Computed effective electron mass, band gap and maximum zone-centre phonon frequency without LO shift, crystals that contain oxygen

Entries: 14 crystals that contain oxygen. Columns: effective electron mass, band gap and maximum zone-centre phonon frequency without LO shift, as calculated with PBE in VASP.

| crystal | electron mass (mₑ) | band gap (eV) | max. phonon at Γ, no LO shift (cm⁻¹) |
|---|---|---|---|
| TiO2 (Fd-3m) | 0.96 | 3.2 | 969 |
| BaSrHf2O6 (Imm2) | 0.59 | 3.8 | 790 |
| MgPb2TeO6 (Fm-3m) | 0.46 | 2.2 | 728 |
| WGeO5 (I4mm) | 1.14 | 1.8 | 1022 |
| Mg4NbAlO8 (I-4) | 0.43 | 3.6 | 815 |
| Sr2CaMoO6 (Fm-3m) | 0.88 | 2.0 | 817 |
| ZnBe3O4 (Amm2) | 0.46 | 3.5 | 885 |
| Ba2SrZr3O9 (P4/mmm) | 0.50 | 3.2 | 740 |
| Zr3GeO8 (P2/m) | 0.58 | 2.3 | 752 |
| SiGe3O8 (C2/m) | 0.26 | 1.9 | 816 |
| CuScO2 (R-3m) | 0.73 | 2.3 | 666 |
| Sr2MgWO6 (I4/m) | 1.24 | 3.0 | 812 |
| HfTiGe2O6 (Fm-3m) | 0.28 | 1.7 | 869 |
| SiO2 (Imma) | 0.61 | 5.4 | 1220 |

The effective electron mass ranges from 0.26 mₑ for SiGe3O8 to 1.24 mₑ for Sr2MgWO6. In this set, the maximum zone-centre phonon frequency without LO shift does not follow the effective electron mass in any clear way.